A table of films with (110) faces that contain sulfur and their band gap and mean nearest-neighbour distance

Quantum ESPRESSO was used to compute the band gap and mean nearest-neighbour distance of 12 films with (110) faces that contain sulfur with PBE. The table collects the results.

```
crystal,crystal structure,film,band gap (eV),mean nearest-neighbour distance (Å)
SnPb2S3(110),I4/mmm,8.9 Å,0.74,2.8664
YInPb2P2S2(110),–,"12 Å, In at the surface",0.00,2.8204
YPbPS(110),–,"12 Å, Y at the surface",0.00,2.8167
YScPb2P2S2(110),–,"12 Å, Sc at the surface",0.00,2.7437
Ba3ZnP2S(110),P4/mmm,6.6 Å,0.81,2.7037
Sc3Se2S(110),–,"12 Å, S at the surface",0.00,2.6183
SnS(110),Pnma,5.7 Å,0.97,2.5183
CuInS2(110),I-42d,7.9 Å,0.65,2.3158
Li3PSe2S2(110),Fmm2,11.6 Å,2.20,2.2490
Si5S8O2(110),–,"10 Å, O at the surface",3.08,1.9812
Si4SO7(110),–,"12 Å, S at the surface",3.08,1.6504
CaSO4(110),F-43m,9.1 Å,4.01,1.5909
```

As a rule, the mean nearest-neighbour distance goes down as the band gap goes up. It is a tendency, not a law. SnPb2S3(110) and Sc3Se2S(110) go against the trend. The band gap is 0.74 eV for SnPb2S3(110) and 0.00 eV for Sc3Se2S(110). But the mean nearest-neighbour distance is 2.8664 Å for SnPb2S3(110) and 2.6183 Å for Sc3Se2S(110), so it is larger for SnPb2S3(110). A further case involves Ba3ZnP2S(110) and CuInS2(110). With a band gap of 0.81 eV, Ba3ZnP2S(110) is ahead of CuInS2(110), which has 0.65 eV. But the mean nearest-neighbour distance of Ba3ZnP2S(110) comes to 2.7037 Å, and that of CuInS2(110) to 2.3158 Å. So the mean nearest-neighbour distance of Ba3ZnP2S(110) is larger. The 3 crystals that contain oxygen have a mean band gap of 3.39 eV. The others average 0.60 eV.